### The band gap and minimum optical phonon frequency of crystals that contain lithium

The following table gives calculated values for 10 crystals that contain lithium: the band gap and minimum optical phonon frequency, obtained with PBE in VASP.

| crystal | structure | band gap (eV) | min. optical phonon at Γ (cm⁻¹) |
|---|---|---|---|
| LiTaO3 | R-3c | 3.205 | −159 |
| CsLiPb2Cl6 | P4/mmm | 2.262 | −168 |
| Li6HgO4 | P4_2/nmc | 1.869 | −118 |
| LiAsO2 | R-3m | 1.039 | −229 |
| LiNbS2 | P6_3/mmc | 0.698 | 57 |
| LiAgO | half-Heusler | 0.000 | −57 |
| Li2GaPb | P4/mmm | 0.000 | −46 |
| Li2AuP | Cmcm | 0.000 | −59 |
| LiSb2 | Pa-3 | 0.000 | −69 |
| LiIn | Fd-3m | 0.000 | 124 |

The minimum optical phonon frequency ranges from −229 cm⁻¹ for LiAsO2 to 124 cm⁻¹ for LiIn. As a tendency, a higher minimum optical phonon frequency goes with a smaller band gap. A few crystals may depart from it. The trend does not hold for LiNbS2 and Li2AuP. Although LiNbS2 has the higher minimum optical phonon frequency, 57 cm⁻¹ compared with −59 cm⁻¹, its band gap of 0.698 eV is larger than that of Li2AuP, 0.000 eV. Averaged over the 4 crystals that contain oxygen, the minimum optical phonon frequency comes to −141 cm⁻¹, compared with −27 cm⁻¹ for the rest.

The band gaps here come from PBE, which usually gives values below the measured ones. The phonon frequencies in the table follow one convention: a negative number stands for an imaginary frequency, and an imaginary frequency means that the structure is unstable in this form.